We calculate density, formation energy, volume per atom and density of states near the Fermi level for 9 crystals that contain magnesium with PBEsol, running the unnamed code, and list the results below.

| crystal | structure | density (g/cm³) | formation energy (eV/atom) | volume per atom (Å³) | DOS within 0.2 eV of the Fermi level (states/eV per atom) |
|---|---|---|---|---|---|
| MgCdPb2Sb4 | I-4 | 6.011 | 0.07 | 35.9 | 0.09 |
| MgAl2Cu | Cmcm | 3.639 | −0.19 | 16.2 | 0.27 |
| MgAg7 | P-6m2 | 9.627 | −0.09 | 16.8 | 0.32 |
| Mg6GaSb | Pmm2 | 3.249 | −0.09 | 21.6 | 0.41 |
| MgAu2Sn2Pb | R3m | 9.841 | −0.27 | 24.3 | 0.42 |
| Mg3S2 | R32 | 2.204 | −0.69 | 20.7 | 0.44 |
| MgSc2N | P6_3/mmc | 3.051 | −1.05 | 17.4 | 0.96 |
| Y3Mg3Ag2Au | Amm2 | 6.222 | −0.24 | 22.3 | 0.96 |
| Ac4MgHgGe2 | R-3m | 8.829 | −0.43 | 30.1 | 0.97 |

Ac4MgHgGe2 has the highest density of states near the Fermi level in the table, at 0.97 states/eV per atom, and MgCdPb2Sb4 the lowest, at 0.09 states/eV per atom. The density of states near the Fermi level and the formation energy tend to move in opposite directions: a higher density of states near the Fermi level usually comes with a lower formation energy. Not every pair follows the pattern. For Mg6GaSb and MgAl2Cu, the densities of states near the Fermi level are 0.41 states/eV per atom and 0.27 states/eV per atom, so Mg6GaSb has the higher density of states near the Fermi level, yet the formation energies are −0.09 eV/atom and −0.19 eV/atom, and the formation energy of Mg6GaSb is the higher one. The density of states near the Fermi level hardly separates MgSc2N (0.96 states/eV per atom) from Ac4MgHgGe2 (0.97 states/eV per atom). The formation energy does, with −1.05 eV/atom against −0.43 eV/atom.